## Crystals of space group F-43m compared by mean nearest-neighbour distance, density of states near the Fermi level and formation energy

Below are calculated values of mean nearest-neighbour distance, density of states near the Fermi level and formation energy for 6 crystals of space group F-43m. The calculations used optB86b-vdW in VASP.

```
crystal   mean nearest-neighbour distance (Å)  DOS within 0.2 eV of the Fermi level (states/eV per atom)  formation energy (eV/atom)
Li2GaIr                                2.5840                                                      0.292                      -0.408
Li2CdIr                                2.7215                                                      0.352                      -0.053
Li2ZnIr                                2.5869                                                      0.315                      -0.188
LiMgHgPd                               2.8010                                                      0.352                      -0.447
Li2InIr                                2.7209                                                      0.318                      -0.264
LiMgAuPd                               2.7447                                                      0.326                      -0.513
```

The mean nearest-neighbour distance is largest for LiMgHgPd, with 2.8010 Å. It is smallest for Li2GaIr, with 2.5840 Å. A higher density of states near the Fermi level usually goes with a larger mean nearest-neighbour distance here. This is a tendency, not a strict rule. Li2CdIr has a higher density of states near the Fermi level than LiMgAuPd, at 0.352 states/eV per atom against 0.326 states/eV per atom. Yet its mean nearest-neighbour distance is smaller, at 2.7215 Å against 2.7447 Å.